## Point defects in crystals that contain cobalt: distance to the site's neighbours and change in volume per atom

This table holds 9 point defects in crystals that contain cobalt. The distance to the site's neighbours and change in volume per atom shown for each were calculated with PET-OMat-S in UPET.

```
crystal     crystal structure                                                               defect  mean distance to neighbours (Å)  change in volume (%)
ZrHfCo4Si4             P4/mmm                                                               25% Al                             2.40                  4.10
CoRh2O4                spinel                                           Sb-doped, cell of 28 atoms                             2.16                  3.99
CoNi3Si8                 C2/m                                           Pt-doped, cell of 36 atoms                             2.48                  1.95
Sc5Co4Ni               P4/mmm                                           Ru-doped, cell of 40 atoms                             2.73                  0.45
TaAlCo2                P4/mmm                                                             6.25% Cu                             2.70                  0.45
Co3Ni4Sn4                P3m1                                                             6.25% Fe                             2.74                  0.37
Fe2Co3Ni3               P-4m2                                           Mn-doped, cell of 32 atoms                             2.51                  0.22
Fe8Co3Ni                Pm-3m                                           Ge-doped, cell of 24 atoms                             2.38                 -0.35
CoF2                 P4_2/mnm  Al-doped, −1.6% biaxial strain in the (001) plane, cell of 24 atoms                             1.83                 -1.55
```

I find no clear connection between change in volume per atom and distance to the site's neighbours among these crystals. No crystal in the table has a change in volume per atom above that of ZrHfCo4Si4 with 25% Al (4.10 %) or below that of Al-doped CoF2 (-1.55 %).